Calculations with PBEsol in GPAW provided the change in volume per atom and maximum gap near the Fermi level of the 20 point defects in crystals that contain oxygen listed here.

```
crystal,crystal structure,defect,change in volume (%),max. gap near the Fermi level (eV)
SiO2,P3_221,16.7% B,-6.359,5.430
TiSi2O6,C222,"Hf-doped, cell of 36 atoms",1.799,4.231
CsReO4,I4_1/amd,"W-doped, cell of 24 atoms",0.695,4.192
HfCdB2O6,R-3,"Bi-doped, cell of 40 atoms",3.981,3.640
ZrHf2TiO8,Pm,"Ta-doped, cell of 24 atoms",-0.498,3.226
ScAl2InO6,P-3m1,"Cl-doped, cell of 40 atoms",4.093,2.535
SnC3O8,C2,"Al-doped, cell of 24 atoms",6.420,2.490
ZnSiO3,Ibam,25% In,-11.146,2.443
Ba2ZrHfO6,P4/mmm,16.7% N,1.889,2.024
AlInO3,R3m,14.3% Ge,-0.902,1.983
TaNbO5,Pm,5% Cl,0.722,1.933
Mg2TiSiO6,R3,"Bi-doped, cell of 40 atoms",5.442,1.556
SnSiO4,Cmmm,"6.25% F, +1% biaxial strain in the (001) plane",4.222,1.290
B6O,R-3m,12.5% N,0.207,1.079
In2O3,R-3c,25% Si,-6.607,0.834
MgMnO3,R-3,"Au-doped, cell of 40 atoms",2.155,0.763
MgZn5O6,P3m1,"Cl-doped, cell of 36 atoms",3.936,0.713
GeO2,rutile,12.5% F,7.178,0.480
W3MoO12,P4mm,8.33% N,0.867,0.279
NaRhO2,R-3m,"25% Mg, −3% biaxial strain in the (0001) plane",-2.263,0.231
```

The largest change in volume per atom belongs to GeO2 with 12.5% F (7.178 %). The smallest belongs to ZnSiO3 with 25% In (-11.146 %). For these crystals, the maximum gap near the Fermi level and the change in volume per atom appear unrelated. The maximum gap near the Fermi level hardly distinguishes Al-doped SnC3O8 from ZnSiO3 with 25% In, at 2.490 eV and 2.443 eV. The change in volume per atom, at 6.420 % and -11.146 %, does.